Table of change in volume per atom and maximum gap near the Fermi level for point defects in crystals that contain phosphorus

The change in volume per atom and maximum gap near the Fermi level below were calculated for 6 point defects in crystals that contain phosphorus with PBE+D3, using GPAW 26.7.0.

| crystal | crystal structure | defect | change in volume (%) | max. gap near the Fermi level (eV) |
|---|---|---|---|---|
| GaAlP2 | R3m | 25% Ge | 0.74 | 0.54 |
| Ga2AsP | P-4m2 | S-doped, cell of 32 atoms | 1.11 | 0.71 |
| GaP | zinc blende | Pb-doped, cell of 32 atoms | 2.83 | 0.84 |
| Al2AsP | Cm | 25% Te, −3.6% biaxial strain in the (11-20) plane | 2.64 | 0.32 |
| AlP | zinc blende | Ge-doped, cell of 32 atoms | 1.07 | 1.21 |
| Ga4AsP3 | R-3m | Si-doped, cell of 32 atoms | −0.36 | 0.33 |

The change in volume per atom ranges from −0.36 % for Si-doped Ga4AsP3 to 2.83 % for Pb-doped GaP. There is no clear link between change in volume per atom and maximum gap near the Fermi level here.